Crystals that contain gallium: calculated bulk modulus, elastic constant C13 and Poisson's ratio

Using MACE 0.3.16, I obtained the bulk modulus, elastic constant C13 and Poisson's ratio of 19 crystals that contain gallium at the MACE-MPA-0 level. These calculated values are listed in the table.

\begin{tabular}{lrrr}
\hline
crystal & bulk modulus (GPa) & C13 (GPa) & Poisson's ratio \\
\hline
Sc5Ga2N7 (R-3m) & 202.93 & 91.7 & 0.2509 \\
Zr2GaBiTe2 (P-4m2) & 80.24 & 50.2 & 0.2520 \\
Th2GaH4 (I4/mcm) & 99.10 & 59.7 & 0.2616 \\
ScGaInAs3 (I4mm) & 55.73 & 19.7 & 0.2656 \\
Li2GaInS4 (I-4) & 41.18 & 34.9 & 0.2752 \\
AlGa4As5 (I-4) & 68.41 & 54.6 & 0.2880 \\
AlGaPN (R3m) & 88.45 & 49.8 & 0.2915 \\
GaInP2 (R3m) & 70.28 & 42.1 & 0.2917 \\
Al4Ga3As7 (R3m) & 76.18 & 44.0 & 0.3032 \\
Al3Ga2InAs6 (P31m) & 67.85 & 34.8 & 0.3070 \\
Y4GaN5 (R-3m) & 154.76 & 81.6 & 0.3136 \\
Ga4C (R-3m) & 39.88 & 30.8 & 0.3193 \\
GaCu2BS4 (I-42m) & 89.19 & 72.6 & 0.3265 \\
GaTlP2 (R3m) & 65.69 & 45.5 & 0.3359 \\
VGaC2 (R3m) & 163.05 & 98.5 & 0.3363 \\
GaRh5P (P4/mmm) & 220.86 & 169.6 & 0.3373 \\
VGa2 (P6\_222) & 123.21 & 69.2 & 0.3426 \\
GaRu3Ge2 (P6/mmm) & 152.43 & 116.2 & 0.3553 \\
AlGa3S6 (R3) & 88.10 & 49.0 & 0.3786 \\
\hline
\end{tabular}

As a rule, though not without exception, a crystal with a higher bulk modulus also has a higher elastic constant C13 here. An exception is AlGa3S6: its bulk modulus of 88.10 GPa is higher than that of AlGa4As5 (68.41 GPa), but its elastic constant C13 is lower, 49.0 GPa compared with 54.6 GPa. Of the crystals in the table, GaRh5P has the highest elastic constant C13, 169.6 GPa, and ScGaInAs3 has the lowest, 19.7 GPa. Of the crystals in the table, 4 contain indium. Their elastic constant C13 averages 32.9 GPa, against 72.2 GPa for all others.

The present results do not establish that every crystal considered here can be synthesized. Some of them are known only from calculations.